Calculated density and lattice parameter a of crystals with the antifluorite structure

The density and lattice parameter a given here for 7 crystals with the antifluorite structure were calculated, with PBE as the method and VASP as the code. The mean atomic mass is not a result of the calculations. It follows directly from the formula.

| crystal | mean atomic mass (u) | density (g/cm³) | a (Å) |
|---|---|---|---|
| Li2Sn | 44 | 3.17 | 6.524 |
| Zn2N | 48 | 6.28 | 5.349 |
| Ru2S | 78 | 9.22 | 5.525 |
| Rb2In | 95 | 2.52 | 9.103 |
| Cd2Mo | 107 | 7.68 | 6.522 |
| Cs2Sn | 128 | 3.17 | 9.304 |
| Au2W | 193 | 15.75 | 6.246 |

The lattice parameter a ranges from 5.349 Å for Zn2N to 9.304 Å for Cs2Sn. In most cases, the crystal with the larger lattice parameter a has the lower density. Compare Au2W and Zn2N: Au2W has a larger lattice parameter a, 6.246 Å against 5.349 Å, and still its density of 15.75 g/cm³ is higher than the 6.28 g/cm³ of Zn2N.